## Calculated transverse speed of sound, elastic constant C44 and elastic constant C33 of crystals that contain cadmium

For 7 crystals that contain cadmium, the transverse speed of sound, elastic constant C44 and elastic constant C33 were calculated with optB88-vdW, using SIESTA, and are listed below.

| crystal | transverse speed of sound (km/s) | C44 (GPa) | C33 (GPa) |
|---|---|---|---|
| CdSnP2 (I-42d) | 2.446 | 36 | 77.3 |
| CdPbP2 (I-42d) | 2.026 | 31 | 69.5 |
| CaCdPF (P4/nmm) | 2.554 | 24 | 83.0 |
| CdS (wurtzite) | 1.840 | 13 | 89.4 |
| Cd3HgSeS3 (P3m1) | 1.597 | 12 | 86.3 |
| CdHgS2 (P3m1) | 1.487 | 11 | 84.3 |
| CdTe (wurtzite) | 1.375 | 10 | 64.9 |

Of all entries, CdSnP2 has the highest elastic constant C44 (36 GPa) and CdTe the lowest elastic constant C44 (10 GPa). Crystals with a higher transverse speed of sound tend to have a higher elastic constant C44. Compared with CdSnP2, CaCdPF has a higher transverse speed of sound (2.554 km/s against 2.446 km/s) but an elastic constant C44 that is lower (24 GPa against 36 GPa). This pair runs against the tendency. Splitting the table gives 3 crystals that contain phosphorus, with a mean elastic constant C44 of 30 GPa. The other crystals average 12 GPa.